## Calculated band gaps of crystals that contain beryllium

The values below are band gaps of 10 crystals that contain beryllium, computed with r2SCAN as implemented in the unnamed code. Unlike the other columns, the mean atomic mass comes directly from the formula, not from the calculations.

| crystal | structure | band gap (eV) | mean atomic mass (u) |
|---|---|---|---|
| Be5Te | P3 | 0.23 | 29 |
| Cr2Be | P6/mmm | 0.00 | 38 |
| BeC2 | P6_3/mmc | 0.00 | 11 |
| Be4Te3S | P-43m | 2.26 | 56 |
| MgBe2Te3 | P3m1 | 2.30 | 71 |
| BeCl2 | Ibam | 7.20 | 27 |
| Be3C2 | R-3m | 0.51 | 10 |
| Be3N2 | P6_3/mmc | 4.01 | 11 |
| BeSO4 | I-4 | 7.89 | 18 |
| BePd | CsCl type | 0.00 | 58 |

The band gap does not follow the mean atomic mass in any clear way here.